### Table of Poisson's ratio, formation energy, elastic constant C11 and volume per atom: crystals of two elements

For 8 crystals of two elements, the table shows Poisson's ratio, formation energy, elastic constant C11 and volume per atom. These are results of PBEsol calculations run in SIESTA 5.4.2.

```
crystal,structure,Poisson's ratio,formation energy (eV/atom),C11 (GPa),volume per atom (Å³)
NbP,WC type,0.25,-1.0977,275.61,15.7
Si3Pb,P-4m2,0.26,0.3093,120.46,24.5
YIn3,Cu3Au type,0.29,-0.4950,101.95,23.9
BaPb2,CdI2 type,0.30,-0.5514,68.87,36.7
SrPb2,CdI2 type,0.32,-0.4376,66.87,34.1
NaGe3,Cu3Au type,0.35,0.0698,76.12,19.3
CdPt3,Cu3Au type,0.38,-0.1831,258.74,15.8
ZnAu3,R-3m,0.41,-0.0912,210.24,16.5
```

Broadly, as the volume per atom rises here, the elastic constant C11 falls. Si3Pb and NaGe3 are an exception. The volume per atom of Si3Pb, 24.5 Å³, exceeds that of NaGe3, 19.3 Å³, yet the elastic constant C11 of Si3Pb is higher: 120.46 GPa against 76.12 GPa. The elastic constant C11 ranges from 66.87 GPa for SrPb2 to 275.61 GPa for NbP.